**Minimum optical phonon frequency, density, volume per atom and formation energy for a set of crystals that contain mercury**

The table below lists 19 crystals that contain mercury with their minimum optical phonon frequency, density, volume per atom and formation energy, all calculated with MACE-MPA-0+D3(BJ) in MACE.

\begin{tabular}{lrrrr}
\hline
crystal & min. optical phonon at Γ (cm⁻¹) & density (g/cm³) & volume per atom (Å³) & formation energy (eV/atom) \\
\hline
Cd4HgSe5 (Cm) & 22 & 5.96 & 29.098 & -0.5005 \\
HgSiO3 (C2/m) & 34 & 7.04 & 13.047 & -1.8116 \\
CdHgSeS (P3m1) & 26 & 6.41 & 27.442 & -0.4150 \\
TiHgCl2O2 (Pmm2) & -181 & 5.18 & 18.767 & -1.7346 \\
BeCd2HgS4 (Pmm2) & 27 & 5.33 & 21.909 & -0.6253 \\
ZnBeHgTe3 (Cm) & 34 & 6.47 & 28.137 & -0.2321 \\
HgZnTe2 (P3m1) & 30 & 6.80 & 31.812 & -0.2195 \\
Cd3Hg3Se5S (P3m1) & 15 & 6.59 & 28.685 & -0.3926 \\
BeCd2HgTe4 (Pmm2) & 19 & 6.22 & 31.508 & -0.2365 \\
CdHg4Te4S (Imm2) & 19 & 7.31 & 33.116 & -0.1766 \\
Hg4Te3Se (R3m) & 18 & 7.72 & 33.983 & -0.1120 \\
Cd4HgTe5 (Imm2) & 21 & 6.09 & 35.145 & -0.3037 \\
MgCd2HgS4 (Cm) & 27 & 4.85 & 24.712 & -0.7646 \\
K2Hg2SbAs (P-6m2) & -27 & 6.02 & 31.060 & -0.3352 \\
Zn3Cd2HgSe6 (P3m1) & 18 & 5.86 & 25.848 & -0.5427 \\
Mg2Zn3HgS6 (P3m1) & 26 & 4.11 & 21.484 & -0.9468 \\
Hg5Te3Se2 (Cm) & 20 & 7.75 & 33.059 & -0.1301 \\
Au2HgSiTe4 (I-42m) & 14 & 7.70 & 30.526 & 0.0065 \\
BeCd2HgSe4 (Pmm2) & 18 & 6.15 & 25.330 & -0.4895 \\
\hline
\end{tabular}

The highest formation energy in the table belongs to Au2HgSiTe4 (0.0065 eV/atom), and the lowest to HgSiO3 (-1.8116 eV/atom). Crystals with a larger volume per atom tend to have a higher formation energy as well, though not in every case. The trend does not hold for Cd4HgTe5 and Au2HgSiTe4. The volume per atom is 35.145 Å³ for Cd4HgTe5 and 30.526 Å³ for Au2HgSiTe4, while the formation energy is -0.3037 eV/atom for Cd4HgTe5, which is lower than the 0.0065 eV/atom of Au2HgSiTe4. The mean formation energy is -0.1755 eV/atom for the group of 8 crystals that contain tellurium, against -0.7780 eV/atom outside that group. The series BeCd2HgS4 -0.6253 eV/atom, BeCd2HgSe4 -0.4895 eV/atom, BeCd2HgTe4 -0.2365 eV/atom differs in one element only, taken further down the same group each time. The formation energy goes up at each step.

Imaginary phonon frequencies are written as negative values here. If the table has any, the structure is unstable in this form.